### Overview of outward shift of the neighbours and maximum shift of a host atom in silicon vacancies

The table below lists the outward shift of the neighbours and maximum shift of a host atom of 7 silicon vacancies, all calculated with PBEsol in GPAW 26.7.0.

```
crystal   crystal structure                                                      defect  mean outward shift of neighbours (Å)  max. shift of a host atom (Å)
SiGe3                  R-3m                                Si vacancy, cell of 31 atoms                                −0.542                           2.02
SiGe                 P6_3mc                  Si vacancy (site 1 of 2), cell of 31 atoms                                −0.543                           1.99
Si7Ge5                   Cm                  Si vacancy (site 2 of 7), cell of 35 atoms                                −0.236                           0.28
Si5Ge3                P-43m        Si vacancy (next to 3 Ge and 1 Si), cell of 31 atoms                                −0.174                           0.23
SiGeO4                 Cmmm                                Si vacancy, cell of 23 atoms                                 0.116                           0.18
Si3N4                P6_3/m                                Si vacancy, cell of 27 atoms                                 0.104                           0.16
HfTi3Si8               Amm2  Si vacancy (next to 2 Hf, 4 Si and 2 Ti), cell of 35 atoms                                −0.015                           0.09
```

Broadly speaking, crystals whose outward shift of the neighbours is larger mostly have a smaller maximum shift of a host atom. This does not hold for the Si vacancy in SiGeO4 and the Si vacancy in HfTi3Si8. The outward shift of the neighbours of the Si vacancy in SiGeO4 is larger (0.116 Å against −0.015 Å), but its maximum shift of a host atom of 0.18 Å is larger than the 0.09 Å of the Si vacancy in HfTi3Si8. Of all the entries, the Si vacancy in SiGe3 comes out with the largest maximum shift of a host atom (2.02 Å) and the Si vacancy in HfTi3Si8 with the smallest maximum shift of a host atom (0.09 Å).